On the gap between filled and empty levels and defect formation energy of point defects in crystals that contain niobium

We calculated the gap between filled and empty levels and defect formation energy of 15 point defects in crystals that contain niobium with r2SCAN, running VASP, and the values are set out in the table below.

```
crystal	crystal structure	defect	gap between filled and empty levels (eV)	defect formation energy (eV)
Ba2LaNbO6	I4/m	Ba-on-La antisite, cell of 40 atoms	0.00	5.1
Rb3NbO8	I-42m	Rb vacancy (8-fold site), cell of 23 atoms	0.00	4.4
YNbO4	P2/c	Y vacancy, cell of 23 atoms	0.80	15.4
LiNbO3	R3c	Li vacancy, cell of 39 atoms	0.00	5.7
Sc2TaNbO8	P2	O vacancy (site 4 of 4), cell of 23 atoms	1.01	7.1
Ba3Nb2ZnO9	P-3m1	O vacancy (next to 1 Nb and 1 Zn), cell of 29 atoms	1.09	5.9
KLi4NbO5	P-1	Li-on-Nb antisite, cell of 44 atoms	0.39	12.5
NaLiNb2O6	R3	Nb-on-Na antisite, cell of 40 atoms	0.00	2.4
Ba3MgTaNbO9	P3m1	O vacancy (next to 1 Mg and 1 Ta), cell of 29 atoms	0.16	6.9
NbVO5	Cm	O vacancy (next to 1 Nb and 2 V), cell of 27 atoms	0.39	2.3
LiNbO2	P6_3/mmc	O interstitial, cell of 33 atoms	1.42	1.3
LaNbO4	I4_1/a	Ar interstitial, cell of 25 atoms	3.87	4.9
LaYNb2O8	C2	O vacancy (site 3 of 4), cell of 23 atoms	1.10	6.4
Li7NbO6	R3	Li vacancy (site 3 of 3), cell of 27 atoms	0.00	4.6
Na2TaNbO6	C2	Na vacancy (site 2 of 2), cell of 29 atoms	0.00	5.2
```

The mean gap between filled and empty levels was 1.66 eV for the 3 crystals that contain lanthanum and 0.44 eV for the others. The values of the gap between filled and empty levels were scattered without a clear pattern when set against the defect formation energy. Energies of the neutral defects were calculated for atoms exchanged with the pure elements.